### Crystals of space group P-43m: Young's modulus, band gap and transverse speed of sound

The table below lists the Young's modulus, band gap and transverse speed of sound of 9 crystals of space group P-43m. All values were calculated with PBE using GPAW 26.7.0.

\begin{tabular}{lrrr}
\hline
crystal & Young's modulus (GPa) & band gap (eV) & transverse speed of sound (km/s) \\
\hline
Li3SbS4 & 15 & 2.60 & 1.8 \\
GeC7 & 694 & 2.36 & 8.3 \\
Si3GeC4 & 406 & 1.62 & 6.7 \\
SiSn3C4 & 244 & 1.61 & 4.1 \\
GaAl3As4 & 99 & 1.03 & 3.2 \\
Al3GaSb4 & 73 & 0.44 & 2.6 \\
Si3Ge5 & 127 & 0.27 & 3.6 \\
Si4Ge3C & 155 & 0.00 & 4.1 \\
Si4GeC3 & 260 & 0.00 & 5.5 \\
\hline
\end{tabular}

The Young's modulus ranges from 15 GPa for Li3SbS4 to 694 GPa for GeC7. There is a tendency in the table for the transverse speed of sound to be higher where the Young's modulus is higher. Among the crystals, 5 contain carbon. Their mean Young's modulus is 352 GPa, against 78 GPa for the other crystals.